## Crystals that contain tantalum: calculated effective hole masses

For 13 crystals that contain tantalum I calculated the effective hole masses with LDA, using the unnamed code. The results are in the table. The mean atomic mass was derived from the formula rather than from the runs.

| crystal | structure | mean atomic mass (u) | hole mass (mₑ) |
|---|---|---|---|
| RbLiTaNbO6 | R3m | 46 | 1.6 |
| ScTaO4 | Cmmm | 48 | 2.0 |
| LuTaO4 | Pc | 70 | 2.4 |
| Cs2RbTaS8 | I-42m | 66 | 1.4 |
| Ta3NbO10 | Pm | 57 | 2.0 |
| CsLiTaNbO6 | R3m | 51 | 1.6 |
| Cs2RbTaSe8 | I-42m | 97 | 1.1 |
| TaNbO5 | Pmc2_1 | 51 | 4.6 |
| TaPb2BiO6 | I4/m | 90 | 0.4 |
| TaPb2BiO6 | Amm2 | 90 | 0.6 |
| Ta3SbO10 | Pmm2 | 59 | 1.9 |
| LuTaO4 | P-4m2 | 70 | 1.4 |
| Na2Li2TaNb3O12 | R3 | 36 | 2.4 |

There was a general tendency for a higher mean atomic mass to go with a smaller effective hole mass. LuTaO4 (Pc) and RbLiTaNbO6 did not fit this. The mean atomic mass of LuTaO4 (Pc) was higher (70 u against 46 u), but its effective hole mass was larger, 2.4 mₑ against 1.6 mₑ. TaNbO5 had the largest effective hole mass in the table (4.6 mₑ), and TaPb2BiO6 (I4/m) had the smallest effective hole mass (0.4 mₑ).